# Change in volume per atom and maximum gap near the Fermi level in a set of point defects in crystals that contain oxygen

For 12 point defects in crystals that contain oxygen, the table gives the change in volume per atom and maximum gap near the Fermi level. These values come from calculations with PBEsol, carried out in VASP 6.6.1.

```
crystal	crystal structure	defect	change in volume (%)	max. gap near the Fermi level (eV)
LiNbO3	R3c	Ta-doped, cell of 40 atoms	0.01	3.48
SrHfO3	I4/mcm	F-doped, cell of 30 atoms	0.84	4.17
AgReO4	I4_1/a	12.5% Pb	1.09	1.71
Zr3HfO8	Pmm2	F-doped, cell of 24 atoms	1.77	3.31
GeSn3O8	Pmmm	Sb-doped, cell of 24 atoms	1.84	0.27
Lu6WO12	R-3	4.17% S	2.85	2.12
Mg3ZnO4	Cm	12.5% F	4.18	1.79
GeSnO4	Cmmm	25% Ta	4.29	1.14
GaInO3	C2/m	16.7% F	5.65	0.78
LaLuO3	Pnma	8.33% Cl	6.89	3.70
TiSiO4	F-43m	25% F	7.67	3.89
Al4SnO8	C2/m	25% Pb	13.59	2.16
```

Between the maximum gap near the Fermi level and the change in volume per atom there is no clear relation in this table. The mean maximum gap near the Fermi level is 1.19 eV for the 3 crystals that contain tin and 2.77 eV for all the others. Compare Lu6WO12 with 4.17% S with Al4SnO8 with 25% Pb. The maximum gap near the Fermi level is almost equal (2.12 eV against 2.16 eV), while the change in volume per atom is 2.85 % for the one and 13.59 % for the other. The maximum gap near the Fermi level spans from 0.27 eV for Sb-doped GeSn3O8 up to 4.17 eV for F-doped SrHfO3.